# Table of maximum shift of a host atom and defect formation energy: carbon interstitials in crystals that contain silicon

For this sheet I ran MACE-MPA-0 calculations in MACE 0.3.16 on 14 carbon interstitials in crystals that contain silicon. The table gives the resulting maximum shift of a host atom and defect formation energy.

```
crystal     crystal structure                            defect  max. shift of a host atom (Å)  defect formation energy (eV)
TiSiC2                    R3m  C interstitial, cell of 29 atoms                           1.17                           1.1
Si3C                     P3m1  C interstitial, cell of 37 atoms                           1.05                           0.4
SiO2                 P4_2/mnm  C interstitial, cell of 25 atoms                           0.87                           9.8
Si4Ge3C                 P-43m  C interstitial, cell of 33 atoms                           0.67                           1.3
Si4GeC3                 P-43m  C interstitial, cell of 33 atoms                           0.66                           1.0
SiC                  wurtzite  C interstitial, cell of 37 atoms                           0.57                           4.7
Si                        R-3  C interstitial, cell of 33 atoms                           0.41                           1.9
HfTiSi2Ge2               F222  C interstitial, cell of 37 atoms                           0.35                           1.4
TaSi2                  P6_422  C interstitial, cell of 28 atoms                           0.34                           3.4
TaSiC2                   P3m1  C interstitial, cell of 37 atoms                           0.31                           1.7
HfTiSi4                  F222  C interstitial, cell of 37 atoms                           0.27                           2.0
W3MoSi8                  P2/m  C interstitial, cell of 25 atoms                           0.20                           3.9
TiSi                     Pnma  C interstitial, cell of 33 atoms                           0.19                           1.2
Ta5Si3               P6_3/mcm  C interstitial, cell of 33 atoms                           0.05                          -1.7
```

The maximum shift of a host atom is largest for the C interstitial in TiSiC2, with 1.17 Å, and smallest for the C interstitial in Ta5Si3, with 0.05 Å. I looked for a connection between the defect formation energy and the maximum shift of a host atom but see none that is clear. I average the maximum shift of a host atom separately: 0.74 Å for the 6 crystals that contain carbon, and 0.34 Å for the rest.